### Survey of minimum direct gap and mean nearest-neighbour distance across crystals that contain germanium

For 6 crystals that contain germanium, the minimum direct gap and mean nearest-neighbour distance were calculated with r2SCAN using VASP, and the results are collected in the table below. Mean atomic masses are included for reference. They are fixed by the composition and do not come from the calculations.

| crystal | structure | minimum direct gap (eV) | mean nearest-neighbour distance (Å) | mean atomic mass (u) |
|---|---|---|---|---|
| GePbC2 | P-4m2 | 0.50 | 2.08 | 76.0 |
| Ge2SeS | P4/nmm | 0.73 | 2.47 | 64.1 |
| Li2GePbS4 | I-42m | 2.71 | 2.38 | 52.7 |
| Si2Ge | P-3m1 | 1.31 | 2.38 | 42.9 |
| GeSnO4 | P6_3mc | 2.84 | 1.75 | 42.6 |
| Mg2GeO4 | spinel | 4.05 | 1.86 | 26.5 |

The minimum direct gap ranges from 0.50 eV for GePbC2 up to 4.05 eV for Mg2GeO4. On balance, a larger minimum direct gap goes with a lower mean atomic mass in this set. An exception is Li2GePbS4 compared with Si2Ge: although the minimum direct gap of Li2GePbS4 is larger (2.71 eV against 1.31 eV), its mean atomic mass is higher (52.7 u against 42.9 u).